Using VASP with r2SCAN, the density of states near the Fermi level, outward shift of the neighbours and maximum shift of a host atom were calculated for 8 point defects in crystals that contain carbon, and the results are collected in the table below.

```json
[
  {"crystal": "ZrNbCN", "crystal structure": "R3m", "defect": "Zr-on-Nb antisite, cell of 28 atoms", "DOS within 0.4 eV of the Fermi level (states/eV per atom)": 0.30, "mean outward shift of neighbours (Å)": 0.0, "max. shift of a host atom (Å)": 0.038},
  {"crystal": "HfTiC2", "crystal structure": "P4/mmm", "defect": "Ti vacancy, cell of 31 atoms", "DOS within 0.4 eV of the Fermi level (states/eV per atom)": 0.25, "mean outward shift of neighbours (Å)": 0.1, "max. shift of a host atom (Å)": 0.153},
  {"crystal": "HfTaNbC3", "crystal structure": "Imm2", "defect": "Hf-on-Ta antisite, cell of 30 atoms", "DOS within 0.4 eV of the Fermi level (states/eV per atom)": 0.27, "mean outward shift of neighbours (Å)": 0.0, "max. shift of a host atom (Å)": 0.035},
  {"crystal": "TaNb3C4", "crystal structure": "Pm-3m", "defect": "C vacancy (next to 4 Nb and 2 Ta), cell of 31 atoms", "DOS within 0.4 eV of the Fermi level (states/eV per atom)": 0.36, "mean outward shift of neighbours (Å)": 0.1, "max. shift of a host atom (Å)": 0.112},
  {"crystal": "HfTa2C3", "crystal structure": "I4/mmm", "defect": "Ta-on-Hf antisite, cell of 30 atoms", "DOS within 0.4 eV of the Fermi level (states/eV per atom)": 0.28, "mean outward shift of neighbours (Å)": 0.0, "max. shift of a host atom (Å)": 0.029},
  {"crystal": "Si5C3", "crystal structure": "P3m1", "defect": "Si-on-C antisite (site 2 of 3), cell of 32 atoms", "DOS within 0.4 eV of the Fermi level (states/eV per atom)": 0.13, "mean outward shift of neighbours (Å)": 0.3, "max. shift of a host atom (Å)": 0.642},
  {"crystal": "NbC", "crystal structure": "rock salt", "defect": "C vacancy, cell of 53 atoms", "DOS within 0.4 eV of the Fermi level (states/eV per atom)": 0.38, "mean outward shift of neighbours (Å)": 0.1, "max. shift of a host atom (Å)": 0.092},
  {"crystal": "HfTaC2", "crystal structure": "P4/mmm", "defect": "Hf-on-Ta antisite, cell of 32 atoms", "DOS within 0.4 eV of the Fermi level (states/eV per atom)": 0.20, "mean outward shift of neighbours (Å)": 0.0, "max. shift of a host atom (Å)": 0.034}
]
```

Of the crystals in the table, the Si-on-C antisite in Si5C3 has the largest maximum shift of a host atom, at 0.642 Å, and the Ta-on-Hf antisite in HfTa2C3 has the smallest maximum shift of a host atom, at 0.029 Å. The outward shift of the neighbours and the maximum shift of a host atom seem to follow each other: in most cases, a crystal with a larger outward shift of the neighbours also has a larger maximum shift of a host atom. Taking only the 4 crystals that contain tantalum, the mean maximum shift of a host atom comes out as 0.053 Å, compared with 0.231 Å for the remaining ones.